# Calculated lattice parameter a, density of states near the Fermi level, maximum zone-centre phonon frequency without LO shift and density of crystals of the CsCl type

This table lists the lattice parameter a, density of states near the Fermi level, maximum zone-centre phonon frequency without LO shift and density of 10 crystals of the CsCl type, calculated with revPBE in SIESTA.

```
crystal	a (Å)	DOS within 0.2 eV of the Fermi level (states/eV per atom)	max. phonon at Γ, no LO shift (cm⁻¹)	density (g/cm³)
AlCo	2.868	0.463	331.73	6.046
AlNi	2.910	0.439	279.43	5.773
RuSi	2.950	0.131	213.92	8.354
TiNi	3.028	1.426	206.11	6.375
TiRu	3.100	0.266	219.06	8.302
IrRu	3.101	1.730	146.62	16.325
HfRu	3.263	0.230	160.42	13.357
AlAg	3.274	0.427	169.07	6.383
ZrRu	3.286	0.306	183.67	9.000
TaNb	3.330	1.516	187.73	12.311
```

Crystals with a higher maximum zone-centre phonon frequency without LO shift tend to have a lower density. RuSi and AlAg go against the trend. With 213.92 cm⁻¹ against 169.07 cm⁻¹, RuSi has the higher maximum zone-centre phonon frequency without LO shift, yet its density of 8.354 g/cm³ is higher than the 6.383 g/cm³ of AlAg. Here the density rises steadily as one element moves down its group: TiRu 8.302 g/cm³, ZrRu 9.000 g/cm³, HfRu 13.357 g/cm³.